The data set covers 10 films with (110) faces. For each of them the electron affinity, band gap and ionisation energy were calculated in VASP 6.6.1 with HSE06, and the results are listed in the table. Structural relaxation was done in a separate, earlier step with PBE, and the values here were computed on the resulting structures.

```
crystal       crystal structure    film  electron affinity (eV)  band gap (eV)  ionisation energy (eV)
SiO2(110)                C222_1  13.2 Å                     4.4            3.2                    7.60
GeSe2(110)                I-42d  12.8 Å                     4.4            2.4                    6.81
ZnSe(110)           zinc blende  12.2 Å                     3.6            2.7                    6.34
K6BrCl5(110)               P2/m   7.9 Å                     1.7            4.5                    6.26
GaCuSe2(110)              I-42d   4.0 Å                     3.4            2.8                    6.23
AlP(110)            zinc blende   5.8 Å                     5.0            1.1                    6.07
HgSe(110)           zinc blende   4.4 Å                     4.0            1.9                    5.92
InN(110)            zinc blende  10.7 Å                     4.8            1.0                    5.83
AlAs(110)           zinc blende   6.1 Å                     4.9            0.9                    5.79
InSb(110)           zinc blende  14.1 Å                     3.9            1.0                    4.90
```

The band gap ranges from 0.9 eV for AlAs(110) up to 4.5 eV for K6BrCl5(110). In general, the ionisation energy follows the band gap: where the band gap is larger, the ionisation energy is usually higher too. An example that runs the other way is K6BrCl5(110), whose band gap of 4.5 eV is larger than the 2.4 eV of GeSe2(110), while its ionisation energy, 6.26 eV, is lower than the 6.81 eV found for GeSe2(110).